For 6 crystals that contain nickel, the formation energy, Fermi velocity and mean nearest-neighbour distance were calculated with PBE, using VASP 6.6.1. The results are gathered in the table below.

<table>
<tr><th>crystal</th><th>structure</th><th>formation energy (eV/atom)</th><th>mean Fermi velocity (×10⁵ m/s)</th><th>mean nearest-neighbour distance (Å)</th></tr>
<tr><td>CoNiCuMo</td><td>I-4m2</td><td>0.109</td><td>2.73</td><td>2.5381</td></tr>
<tr><td>SrNiSO</td><td>Pmmm</td><td>-1.181</td><td>2.81</td><td>2.2570</td></tr>
<tr><td>FeCo2Ni</td><td>Cmmm</td><td>0.008</td><td>2.86</td><td>2.4880</td></tr>
<tr><td>CoNiPt</td><td>I4mm</td><td>-0.048</td><td>3.06</td><td>2.5306</td></tr>
<tr><td>CoNiAs2</td><td>P-3m1</td><td>-0.271</td><td>4.37</td><td>2.4190</td></tr>
<tr><td>AlNi2Si</td><td>P4/mmm</td><td>-0.529</td><td>7.77</td><td>2.4678</td></tr>
</table>

There is a tendency in the table for the formation energy to be higher where the mean nearest-neighbour distance is larger. CoNiPt and FeCo2Ni are one example that goes against this tendency. CoNiPt has the larger mean nearest-neighbour distance (2.5306 Å against 2.4880 Å), but its formation energy is lower: -0.048 eV/atom against 0.008 eV/atom. The formation energy of CoNiCuMo, 0.109 eV/atom, is the highest in the table, while that of SrNiSO, -1.181 eV/atom, is the lowest.